Listed here are 13 films with (110) faces together with their band gap, ionisation energy and electron affinity, which were computed with revPBE using GPAW. Before these calculations, all structures were relaxed with PBEsol.

| crystal | crystal structure | film | band gap (eV) | ionisation energy (eV) | electron affinity (eV) |
|---|---|---|---|---|---|
| NiS2(110) | Pa-3 | 3.9 Å | 0.168 | 5.338 | 5.2 |
| Zn2SeO(110) | – | 8 Å, O at the surface | 0.640 | 5.276 | 4.6 |
| WSnTe2S2(110) | Imm2 | 5.4 Å | 0.543 | 5.006 | 4.5 |
| CdGeAs2(110) | – | 8 Å, As at the surface | 0.612 | 4.860 | 4.2 |
| GaP(110) | zinc blende | 9.6 Å | 1.037 | 5.215 | 4.2 |
| AgGaS2(110) | I-42d | 4.0 Å | 2.585 | 6.169 | 3.6 |
| ScInN2(110) | P4/mmm | 9.1 Å | 0.147 | 3.719 | 3.6 |
| ZnSe(110) | – | 8 Å, Se at the surface | 2.051 | 5.594 | 3.5 |
| CaYAsS(110) | P4/mmm | 11.4 Å | 0.342 | 3.864 | 3.5 |
| PbSe(110) | rock salt | 4.3 Å | 1.592 | 4.491 | 2.9 |
| ZrO2(110) | I4_1/amd | 4.2 Å | 2.561 | 5.138 | 2.6 |
| NaCl(110) | rock salt | 7.9 Å | 4.507 | 6.217 | 1.7 |
| CsCl(110) | CsCl type | 11.5 Å | 4.415 | 5.309 | 0.9 |

The band gap ranges from 0.147 eV for ScInN2(110) up to 4.507 eV for NaCl(110). There is a general tendency for the electron affinity to be smaller in crystals whose band gap is larger. Zn2SeO(110) and ScInN2(110) go against this: Zn2SeO(110) has the larger band gap of the two (0.640 eV against 0.147 eV), yet its electron affinity is larger (4.6 eV against 3.6 eV).